Ionisation energy, electron affinity and band gap across films with (110) faces that contain oxygen

The table covers 15 films with (110) faces that contain oxygen. Each row gives the ionisation energy, electron affinity and band gap as calculated with PBEsol in Quantum ESPRESSO 7.5.

```
crystal        crystal structure                     film  ionisation energy (eV)  electron affinity (eV)  band gap (eV)
ZrO2(110)               I4_1/amd                    8.5 Å                     6.3                   2.740          3.608
Ba2YNbO6(110)                  –    9 Å, O at the surface                     5.3                   2.965          2.384
Ba2YTaO6(110)              Fm-3m                    8.9 Å                     5.3                   3.001          2.337
MgZnO2(110)               P4/mmm                    8.5 Å                     4.6                   3.287          1.288
Si2N2O(110)               Cmc2_1                    4.7 Å                     6.8                   3.447          3.385
NbGaO4(110)                 C2/m                    7.2 Å                     7.4                   3.807          3.559
LiInO2(110)             I4_1/amd                    4.6 Å                     5.0                   3.887          1.142
GaPO4(110)                C222_1                    5.0 Å                     8.4                   3.891          4.469
Si3SeO5(110)                   –  11 Å, Se at the surface                     6.5                   3.975          2.508
TaNO(110)                 P2_1/c                    3.5 Å                     5.7                   4.045          1.698
ZrSiSeO3(110)                  –   9 Å, Se at the surface                     5.4                   4.164          1.241
ZrSiO4(110)                F-43m                    5.8 Å                     5.4                   4.165          1.218
TiTaO4(110)               I4_1md                    9.5 Å                     4.6                   4.471          0.165
Zr3W2O10(110)                  –    7 Å, W at the surface                     4.9                   4.650          0.298
CdO(110)             zinc blende                    7.2 Å                     5.8                   5.170          0.598
```

- GaPO4(110) has the largest band gap in the table at 4.469 eV, and TiTaO4(110) the smallest band gap at 0.165 eV.
- There is a tendency for the ionisation energy to be higher where the band gap is larger.
- Ba2YNbO6(110) has a larger band gap than CdO(110) (2.384 eV vs. 0.598 eV), yet the ionisation energy of Ba2YNbO6(110) is lower: 5.3 eV vs. 5.8 eV.